None of the values below were measured. The substitution energy, distance to the site's neighbours and change in volume per atom of these 11 point defects in crystals that contain lead were calculated with r2SCAN in VASP.

| crystal | crystal structure | defect | substitution energy (eV) | mean distance to neighbours (Å) | change in volume (%) |
|---|---|---|---|---|---|
| PbSe | rock salt | Ru-doped, cell of 54 atoms | 3.00 | 2.63 | −1.74 |
| ZnPd6Pb | P4/mmm | Cd-doped, cell of 32 atoms | 0.11 | 2.83 | −0.84 |
| PbS | rock salt | W-doped, cell of 32 atoms | 3.36 | 2.58 | −2.19 |
| Pb6Te2Se3S | P3m1 | Sb-doped, cell of 36 atoms | 1.83 | 2.96 | −0.28 |
| Ca3PbO | Pm-3m | P-doped, cell of 35 atoms | 5.12 | 2.63 | 4.99 |
| Au2PbP2 | Cmcm | Mg-doped, cell of 30 atoms | −0.09 | 2.53 | 0.60 |
| Li2CdPb | Heusler | Al-doped, cell of 32 atoms | 0.48 | 2.93 | −0.79 |
| La5Pb3Cl | P6_3/mcm | Si-doped, cell of 36 atoms | 0.47 | 3.60 | −1.12 |
| SnPb3Te3Se | P4/mmm | Bi-doped, cell of 32 atoms | 1.78 | 3.21 | 0.46 |
| PbSe2 | I4/mcm | Cl-doped, cell of 24 atoms | −0.33 | 2.96 | 0.36 |
| Au2Pb | cubic Laves | Al-doped, cell of 24 atoms | 0.96 | 3.31 | −1.51 |

Set side by side, the distances to the site's neighbours and substitution energies in the table do not follow each other in any obvious way.

In these figures, the defects carry no charge, and atoms are exchanged with the pure elements.